The bulk modulus, Young's modulus, elastic constant C44 and volume per atom of crystals that contain oxygen

For 6 crystals that contain oxygen, we calculated the bulk modulus, Young's modulus, elastic constant C44 and volume per atom with PBE, using VASP, and gathered the results in the table.

| crystal | bulk modulus (GPa) | Young's modulus (GPa) | C44 (GPa) | volume per atom (Å³) |
|---|---|---|---|---|
| LaAlO3 (cubic perovskite) | 193 | 317 | 151 | 11.07 |
| Ba2ZrTiO6 (P4/mmm) | 153 | 242 | 98 | 14.04 |
| CdAs2O6 (P-31m) | 129 | 153 | 36 | 11.65 |
| GaAuO2 (P6_3/mmc) | 152 | 145 | 29 | 12.55 |
| HfO2 (I4_1/amd) | 185 | 139 | 31 | 14.14 |
| CsLiWO4 (F-43m) | 33 | 33 | 19 | 22.43 |

A larger volume per atom mostly comes with a lower Young's modulus. Not every crystal fits. Ba2ZrTiO6 has a volume per atom of 14.04 Å³ and CdAs2O6 one of 11.65 Å³, so the volume per atom of Ba2ZrTiO6 is larger. Yet the Young's modulus of Ba2ZrTiO6 is higher: 242 GPa against 153 GPa.